The table lists 10 films that contain silicon with their work function and density of states near the Fermi level, calculated with AM05 in SIESTA. Before these calculations, the crystal structures had been relaxed with PBEsol.

| crystal | crystal structure | film | work function (eV) | DOS within 0.2 eV of the Fermi level (states/eV per atom) |
|---|---|---|---|---|
| Zr2Si(101) | I4/mcm | 4.1 Å | 2.983 | 1.044 |
| CoNiSi2(001) | P2_1 | 8.8 Å | 4.584 | 0.488 |
| HfTiSi4(110) | F222 | 8.5 Å | 3.755 | 0.585 |
| NiSi(100) | Pnma | 10.2 Å | 4.624 | 0.425 |
| MnSi(001) | P2_13 | 4.5 Å | 4.227 | 0.651 |
| Ta2WSi6(001) | C222 | 13.1 Å | 3.872 | 0.589 |
| NiPtSi2(010) | Pmc2_1 | 5.8 Å | 4.526 | 0.632 |
| NiRuSi2(110) | P4/mmm | 6.2 Å | 4.639 | 0.519 |
| TiVSi4(110) | F222 | 8.1 Å | 3.920 | 0.637 |
| Si2Ge3Pb(010) | Imm2 | 12.2 Å | 4.570 | 0.200 |

Crystals with a larger work function mostly have a lower density of states near the Fermi level. The tendency does not hold for MnSi(001) and HfTiSi4(110). Although MnSi(001) has the larger work function, 4.227 eV compared with 3.755 eV, its density of states near the Fermi level of 0.651 states/eV per atom is higher than the 0.585 states/eV per atom of HfTiSi4(110).

The 4 crystals that contain nickel have a mean work function of 4.593 eV, the others one of 3.888 eV. NiRuSi2(110) has the largest work function in the table, 4.639 eV, and Zr2Si(101) the smallest, 2.983 eV. Although the work function of NiPtSi2(010) (4.526 eV) is close to that of Si2Ge3Pb(010) (4.570 eV), their densities of states near the Fermi level differ clearly: 0.632 states/eV per atom against 0.200 states/eV per atom.